For 10 films that contain magnesium, I give the surface energy, band gap and electron affinity below. These are calculated values, obtained with LDA as implemented in GPAW.

| crystal | crystal structure | film | surface energy (J/m²) | band gap (eV) | electron affinity (eV) |
|---|---|---|---|---|---|
| MgZnF4(100) | Cmmm | 12.9 Å | 0.699 | 4.5 | 4.77 |
| MgZn2CdO4(11-20) | P3m1 | 6.5 Å | 1.126 | 1.5 | 4.73 |
| MgGeO3(11-20) | R-3 | 7.4 Å | 1.752 | 2.7 | 4.63 |
| MgZn2O3(100) | C2/m | 13.4 Å | 2.070 | 0.5 | 4.38 |
| Mg3Zn2O5(100) | C2/m | 17.1 Å | 2.827 | 0.1 | 4.17 |
| MgS(10-10) | P6_3mc | 10.3 Å | 0.783 | 2.4 | 3.84 |
| MgZnO2(010) | Cm | 6.5 Å | 1.416 | 2.1 | 3.80 |
| MgCdS2(11-20) | P3m1 | 4.0 Å | 0.533 | 2.8 | 3.78 |
| MgGeN2(100) | Pna2_1 | 5.5 Å | 1.850 | 1.5 | 3.64 |
| MgO(110) | zinc blende | 9.6 Å | 1.573 | 3.0 | 2.89 |

MgZnF4(100) has the largest band gap here (4.5 eV), while Mg3Zn2O5(100) has the smallest (0.1 eV). On the whole, a larger band gap mostly comes with a lower surface energy here. Compare MgGeO3(11-20) with MgZn2CdO4(11-20): MgGeO3(11-20) has the larger band gap (2.7 eV versus 1.5 eV), but a surface energy (1.752 J/m²) that is higher than that of MgZn2CdO4(11-20) (1.126 J/m²). A second exception: MgO(110) has the larger band gap (3.0 eV against 2.4 eV for MgS(10-10)), yet its surface energy is higher (1.573 J/m² against 0.783 J/m²). For the 6 entries that contain oxygen, the mean band gap comes to 1.7 eV. For the others it is 2.8 eV.